## Band gap, electron affinity and ionisation energy across a set of films that contain tin

This update covers 17 films that contain tin, with the band gap, electron affinity and ionisation energy of each calculated with LDA in SIESTA 5.4.2. Before these calculations, we relaxed all structures with PBE.

| crystal | crystal structure | film | band gap (eV) | electron affinity (eV) | ionisation energy (eV) |
|---|---|---|---|---|---|
| Rb2SnF6(10-10) | P-3m1 | 21.4 Å | 4.85 | 2.67 | 7.52 |
| Si2GeSn(11-20) | R3m | 4.1 Å, H-capped | 1.92 | 3.18 | 5.10 |
| Ge3Sn(100) | Pmn2_1 | 6.3 Å, H-capped | 1.72 | 3.34 | 5.06 |
| SnSiO4(100) | P-42_1m | 9.1 Å | 1.62 | 5.93 | 7.55 |
| Si3Sn(11-20) | P3m1 | 8.1 Å, H-capped | 1.46 | 3.38 | 4.84 |
| Si5Sn(11-20) | P3m1 | 6.0 Å, H-capped | 1.41 | 3.50 | 4.91 |
| Si2Sn(100) | I-4m2 | 4.1 Å, H-capped | 1.30 | 3.63 | 4.93 |
| CaSnO3(001) | Pnma | 11.2 Å | 1.23 | 4.93 | 6.16 |
| SiGe2Sn(110) | I-42d | 6.3 Å, H-capped | 1.19 | 3.62 | 4.81 |
| SnS2(001) | Fd-3m | 5.3 Å | 0.96 | 5.03 | 5.99 |
| SiGeSn2(11-20) | P3m1 | 8.6 Å, H-capped | 0.89 | 3.74 | 4.63 |
| SnPbTeSe(11-20) | R3m | 8.9 Å | 0.81 | 3.98 | 4.79 |
| SnPbSeS(11-20) | R3m | 10.7 Å | 0.59 | 4.01 | 4.60 |
| ScAuSn(110) | half-Heusler | 4.6 Å | 0.47 | 3.72 | 4.19 |
| SnTe(110) | rock salt | 13.6 Å | 0.46 | 4.22 | 4.68 |
| Si2Ge2SnC(010) | Cm | 7.4 Å | 0.26 | 4.45 | 4.71 |
| SnO2(100) | P4_2/nmc | 10.8 Å | 0.22 | 6.77 | 6.99 |

Where the band gap is larger, the electron affinity is usually smaller. SnSiO4(100) and ScAuSn(110) go against this. The band gap of SnSiO4(100) is larger (1.62 eV versus 0.47 eV), but its electron affinity, 5.93 eV, is larger than the 3.72 eV of ScAuSn(110). At the top end of the band gap column is Rb2SnF6(10-10) (4.85 eV), and at the bottom end is SnO2(100) (0.22 eV).